## Calculated outward shift of the neighbours, defect formation energy and maximum shift of a host atom for point defects in crystals that contain antimony

This table covers 9 point defects in crystals that contain antimony. Its columns hold the outward shift of the neighbours, defect formation energy and maximum shift of a host atom, which we obtain from PBEsol calculations in Quantum ESPRESSO 7.5.

| crystal | crystal structure | defect | mean outward shift of neighbours (Å) | defect formation energy (eV) | max. shift of a host atom (Å) |
|---|---|---|---|---|---|
| In5Sb2As3 | R3m | As vacancy (site 3 of 3), cell of 29 atoms | -0.39 | 1.96 | 1.1 |
| In4SbP3 | I-42m | P vacancy (site 2 of 2), cell of 31 atoms | -0.14 | 2.17 | 0.8 |
| BaTi2Sb2S | P4/mmm | Ti vacancy, cell of 23 atoms | -0.07 | 0.63 | 0.1 |
| CaCuSb | P6_3/mmc | Sb vacancy, cell of 23 atoms | -0.07 | 3.38 | 0.1 |
| NbFeSb | half-Heusler | Fe vacancy, cell of 23 atoms | -0.05 | 2.95 | 0.1 |
| TiSb2 | I4/mcm | Ti vacancy, cell of 23 atoms | 0.01 | 2.07 | 0.1 |
| MnNiSb | half-Heusler | Sb vacancy, cell of 23 atoms | 0.01 | 4.21 | 0.0 |
| MgSb2O6 | P4_2/mnm | Mg vacancy, cell of 35 atoms | 0.04 | 9.94 | 0.1 |
| Li2NbSbO6 | R-3 | Li vacancy, cell of 39 atoms | 0.10 | 5.13 | 0.1 |

On the whole, the crystals with the larger outward shift of the neighbours also have the higher defect formation energy. Compare the Ti vacancy in TiSb2 and the Sb vacancy in CaCuSb. The outward shift of the neighbours of the Ti vacancy in TiSb2 is larger, 0.01 Å against -0.07 Å, but its defect formation energy is lower: 2.07 eV against 3.38 eV. The Li vacancy in Li2NbSbO6 has the largest outward shift of the neighbours in the table, 0.10 Å, and the As vacancy in In5Sb2As3 has the smallest outward shift of the neighbours, -0.39 Å.